The table below lists the c-axis product of resistivity and mean free path, lattice parameter a and basal-plane Drude plasma energy of 9 crystals of the WC type, all calculated with PBE in GPAW.

| crystal | c-axis product of resistivity and mean free path (×10⁻¹⁶ Ω m²) | a (Å) | basal-plane Drude plasma energy (eV) |
|---|---|---|---|
| LiRh | 589.40 | 2.6731 | 8.5 |
| CuIr | 9.11 | 2.6812 | 6.7 |
| CuPt | 13.16 | 2.7291 | 7.6 |
| IrRu | 4.80 | 2.7343 | 8.0 |
| RuRe | 5.08 | 2.7510 | 7.2 |
| LiPt | 31.15 | 2.7591 | 7.9 |
| LiPd | 33.64 | 2.7997 | 6.9 |
| AlAg | 11.72 | 2.9692 | 6.9 |
| CdAg | 9.73 | 3.0681 | 8.7 |

The lattice parameter a ranges from 2.6731 Å for LiRh up to 3.0681 Å for CdAg. If you compare the c-axis product of resistivity and mean free path with the lattice parameter a crystal by crystal, no clear trend appears.